### Crystals of space group I4/mmm: Fermi velocity and formation energy

This table covers 10 crystals of space group I4/mmm. For each, it gives the Fermi velocity and formation energy, calculated with PBE in GPAW.

| crystal | mean Fermi velocity (×10⁵ m/s) | formation energy (eV/atom) |
|---|---|---|
| SrN2 | 4.929 | −0.461 |
| MoGe2 | 3.872 | −0.157 |
| Zr2Ag | 4.074 | −0.122 |
| Al2Cu | 11.473 | −0.097 |
| Hf2Cd | 3.294 | −0.089 |
| NiSi2 | 6.202 | 0.023 |
| CdCu2 | 11.200 | 0.040 |
| MoSn2 | 2.949 | 0.130 |
| Al3In | 14.260 | 0.147 |
| MoPb2 | 3.930 | 0.622 |

For Fermi velocity, Al3In stands at the top with 14.260 ×10⁵ m/s. MoSn2 stands at the bottom with 2.949 ×10⁵ m/s. Here, knowing the formation energy says little about the Fermi velocity.